**The density and mean nearest-neighbour distance of crystals of space group R-3**

The calculations cover 12 crystals of space group R-3. They were run with PET-MAD-S 1.6 in UPET 0.3.1. The table collects the resulting density and mean nearest-neighbour distance. The mean atomic mass is not a calculated result. It follows directly from the formula.

```
crystal    mean atomic mass (u)  density (g/cm³)  mean nearest-neighbour distance (Å)
Cu2WSnO6                   52.6              8.0                                1.960
La2HfPbO6                  76.0              7.8                                2.185
TiZnO3                     32.2              5.2                                1.901
MgGeO3                     29.0              5.0                                1.896
CsAsF6                     40.2              4.0                                1.916
RbAsF6                     34.3              3.8                                1.895
Al2O3                      20.4              3.8                                1.847
IClO                       59.4              3.7                                2.094
NaSbF6                     32.3              3.6                                1.947
C                          12.0              3.5                                1.486
KAsF6                      28.5              3.5                                1.880
Si3C                       24.1              3.0                                1.852
```

The mean nearest-neighbour distance is largest for La2HfPbO6 (2.185 Å). It is smallest for C (1.486 Å). A higher mean atomic mass usually means a larger mean nearest-neighbour distance in this table. The link is a tendency, not an exact one. RbAsF6 and TiZnO3 do not fit the tendency. RbAsF6 has a higher mean atomic mass (34.3 u, against 32.2 u for TiZnO3). Its mean nearest-neighbour distance is smaller all the same (1.895 Å, against 1.901 Å).